Here we turn to 8 single layers, whose ionisation energy and minimum direct gap were calculated with RPBE. All calculations were made in SIESTA, and the table below sets out the results. The geometry of each crystal comes from an earlier relaxation with PBEsol, which is a different method from the one used here.

\begin{tabular}{lrr}
\hline
crystal & ionisation energy (eV) & minimum direct gap (eV) \\
\hline
In2Sb4Te9 & 4.66 & 0.171 \\
In2Hg2O5 & 7.28 & 0.344 \\
Ga2Sb4Te9 & 4.45 & 0.350 \\
Sc2Sb4Te9 & 4.75 & 0.874 \\
Bi2Sb4Te9 & 4.83 & 1.036 \\
Y2Sb4Te9 & 4.96 & 1.094 \\
In2Cd2O5 & 7.59 & 1.157 \\
Zn2In2O5 & 7.96 & 1.822 \\
\hline
\end{tabular}

A higher ionisation energy mostly goes together with a larger minimum direct gap in this table, although some crystals depart from this. The tendency does not hold for In2Hg2O5 and Sc2Sb4Te9. Here the crystal with the higher ionisation energy, In2Hg2O5 (7.28 eV against 4.75 eV), has the smaller minimum direct gap: 0.344 eV against 0.874 eV. The minimum direct gap spans a range from 0.171 eV for In2Sb4Te9 up to 1.822 eV for Zn2In2O5. In ionisation energy, In2Sb4Te9 and Sc2Sb4Te9 are almost alike, at 4.66 eV and 4.75 eV. In minimum direct gap they are not: In2Sb4Te9 has 0.171 eV, Sc2Sb4Te9 has 0.874 eV.